For 15 crystals that contain platinum we calculated the densities of states near the Fermi level with LDA (VWN), using FLEUR MaX-R8.1, and the results are collected in the following table. We took the crystal structures as relaxed beforehand with PBEsol. The mean atomic mass in the table is not a result of the calculations. It follows directly from the formula.

| crystal | DOS within 0.2 eV of the Fermi level (states/eV per atom) | mean atomic mass (u) |
|---|---|---|
| AlPt (P2_13) | 0.17 | 111 |
| Al4NiCu2Pt (Pmmm) | 0.25 | 61 |
| Pt3IrSi2Ge2 (Pm) | 0.25 | 122 |
| Al3NiPtIr (P4mm) | 0.31 | 88 |
| In2Pt (antifluorite) | 0.38 | 142 |
| TiPtIr2Si4 (Pm) | 0.43 | 92 |
| LuPtBi (P4_2/mmc) | 0.46 | 193 |
| Pt2SiGe (P4/mmm) | 0.48 | 123 |
| LiPt2Ge (Heusler) | 0.56 | 117 |
| Al3CoPt4 (P3m1) | 0.68 | 115 |
| FeNiPdPt (Pmmm) | 0.96 | 104 |
| Ta2Co3PtRu2 (C2/m) | 0.99 | 117 |
| VPt3 (I4/mmm) | 1.00 | 159 |
| MnNi2Pt (Cmmm) | 1.07 | 92 |
| Mn2Pd5Pt (P4/mmm) | 1.15 | 105 |

The density of states near the Fermi level does not follow the mean atomic mass in any obvious direction for this set. Mn2Pd5Pt has the highest density of states near the Fermi level here, 1.15 states/eV per atom, while AlPt has the lowest density of states near the Fermi level, 0.17 states/eV per atom. If we split the table, the 4 crystals that contain aluminium come to a mean density of states near the Fermi level of 0.35 states/eV per atom, compared with 0.70 states/eV per atom for the others.